**Calculated elastic constant C13 and formation energy of crystals of space group P4/mmm that contain nitrogen**

The following data cover 12 crystals of space group P4/mmm that contain nitrogen. For each crystal they give the elastic constant C13 and formation energy, calculated with PET-OMat-S in UPET 0.3.1.

| crystal | C13 (GPa) | formation energy (eV/atom) |
|---|---|---|
| ScTiN2 | 113.23 | -1.8562 |
| ZrHfTi2N4 | 131.18 | -1.7541 |
| Ti3NbN4 | 141.76 | -1.5538 |
| ZrHfCN | 103.82 | -1.4302 |
| YAl7N8 | 136.25 | -1.1522 |
| Ca6AsPN2 | 21.27 | -1.0783 |
| Ti2SnBrN3 | 63.79 | -0.6457 |
| GaAlN2 | 149.27 | -0.6291 |
| Mn6PtOsN2 | 91.28 | -0.2825 |
| TaWCN | 180.15 | -0.2384 |
| Mn2Co2N | 102.57 | -0.1079 |
| Ga3InN4 | 131.05 | 0.0933 |

The elastic constant C13 and the formation energy do not appear to be related in any clear way in these data. The mean formation energy is -1.4525 eV/atom over the 4 crystals that contain titanium. Over all other crystals it is -0.6032 eV/atom. The elastic constant C13 is almost identical for ZrHfCN (103.82 GPa) and Mn2Co2N (102.57 GPa). The formation energy, by contrast, is -1.4302 eV/atom for ZrHfCN and -0.1079 eV/atom for Mn2Co2N. At 0.0933 eV/atom, the formation energy of Ga3InN4 is the highest in the set. At -1.8562 eV/atom, that of ScTiN2 is the lowest.